Crystals of space group P4_222 and their calculated density and lattice parameter a

The table below contains 6 crystals of space group P4_222, together with their density and lattice parameter a as calculated in VASP 6.6.1 with PBE.

```
crystal  density (g/cm³)  a (Å)
NaInO                3.8   7.36
LiInO                4.4   6.46
InCuO                5.8   7.08
InAgO                6.2   7.20
ScAuGe               7.9   6.43
InAuO                8.4   7.52
```

No clear connection between the density and the lattice parameter a can be seen among these crystals. For InCuO 7.08 Å, InAgO 7.20 Å, InAuO 7.52 Å, where one element is replaced by the next one down its group, the lattice parameter a increases at each step. The lattice parameter a ranges from 6.43 Å for ScAuGe to 7.52 Å for InAuO.